Maximum shift of a host atom and maximum atomic spin moment of oxygen interstitials from calculation

The table lists 10 oxygen interstitials with their maximum shift of a host atom and maximum atomic spin moment, calculated with PBEsol in the unnamed code.

```
crystal    crystal structure                            defect  max. shift of a host atom (Å)  max. spin moment of an atom (μB)
Li6PBrO5               F-43m  O interstitial, cell of 53 atoms                          0.155                              1.30
KFeF3                 I4/mcm  O interstitial, cell of 31 atoms                          2.590                              3.51
Cr2CuS4               spinel  O interstitial, cell of 29 atoms                          0.510                              2.43
FeNi3B4                   Pm  O interstitial, cell of 33 atoms                          0.389                              0.37
FeNiB2                 I-4m2  O interstitial, cell of 33 atoms                          0.314                              1.14
CuPbAsO4                 P-1  O interstitial, cell of 29 atoms                          0.728                              0.53
Sr2AlMoO6              Fm-3m  O interstitial, cell of 41 atoms                          0.659                              0.34
LiCr3O8                 Pnnm  O interstitial, cell of 49 atoms                          0.362                              2.08
CrMo3N4                P-3m1  O interstitial, cell of 33 atoms                          0.453                              1.02
NiPt3             Cu3Au type  O interstitial, cell of 33 atoms                          0.327                              0.73
```

Among these crystals, the O interstitial in Li6PBrO5 has the smallest maximum shift of a host atom, 0.155 Å, while that of the O interstitial in KFeF3 is largest, 2.590 Å. The maximum shift of a host atom and the maximum atomic spin moment vary here without a clear connection.